**Computed formation energies for a set of crystals that contain arsenic**

The following table reports calculated formation energies for 8 crystals that contain arsenic, obtained with LDA in CP2K. The mean atomic mass listed in the table is not a calculated quantity but follows directly from the chemical formula.

```
crystal             formation energy (eV/atom)  mean atomic mass (u)
Al2Ga3AsN4 (R3m)                         -0.85                  39.4
Ga3BAs4 (P3m1)                           -0.09                  65.0
Ga3SbAsP (P3m1)                          -0.25                  72.8
Al3Ga3As2N4 (P3m1)                       -0.68                  41.3
Ga2In4AsP5 (Cm)                          -0.27                  69.0
In5Sb3As2 (Imm2)                         -0.14                 108.9
Al3SbAsP (P3m1)                          -0.39                  51.4
Ga2AsP (R3m)                             -0.37                  61.3
```

- Values of the formation energy span the interval between -0.85 eV/atom, found for Al2Ga3AsN4, and -0.09 eV/atom, found for Ga3BAs4.
- For the majority of entries, a crystal whose mean atomic mass is higher than that of another also has a higher formation energy.
- For Ga3SbAsP and Ga3BAs4 the trend is reversed: Ga3SbAsP has the higher mean atomic mass of the two (72.8 u against 65.0 u), while its formation energy is lower (-0.25 eV/atom against -0.09 eV/atom).
- The mean formation energy is -0.64 eV/atom among the 3 crystals that contain aluminium and -0.22 eV/atom among the remaining ones.